**Densities of states near the Fermi level across crystals that contain selenium**

Below are densities of states near the Fermi level of 13 crystals that contain selenium. None of the values is measured. They were computed in GPAW with PBE. Structure relaxation used a different method: PBE+D3(BJ). Mean atomic mass comes from the chemical formula, not from the calculations.

```
crystal           DOS within 0.2 eV of the Fermi level (states/eV per atom)  mean atomic mass (u)
Pt2TeSe2S (Pm)                                                         0.26                117.96
Pt2SnSe6 (P-3m1)                                                       0.17                109.19
SnTeSe (P-3m1)                                                         0.46                108.43
HfTaSe3S (P3m1)                                                        0.42                104.74
TaSnSe4 (P-3m1)                                                        0.34                102.59
Re2SeS3 (P3m1)                                                         0.77                 91.26
TaMoSe3S (P3m1)                                                        0.44                 90.98
TiSn2Se6 (C2/m)                                                        0.29                 84.35
ReMoSe2S2 (P3m1)                                                       0.49                 84.04
TiSnSe4 (P2/m)                                                         0.29                 80.41
TiSn2Se5S (Cm)                                                         0.29                 79.13
TiSnSe3S (Pm)                                                          0.26                 72.59
VSeS (P6_3mc)                                                          0.77                 53.99
```

Split the table by whether the crystals contain tin. The 7 that do average 0.30 states/eV per atom in density of states near the Fermi level. The rest average 0.53 states/eV per atom. Knowing the density of states near the Fermi level of a crystal here says little about its mean atomic mass.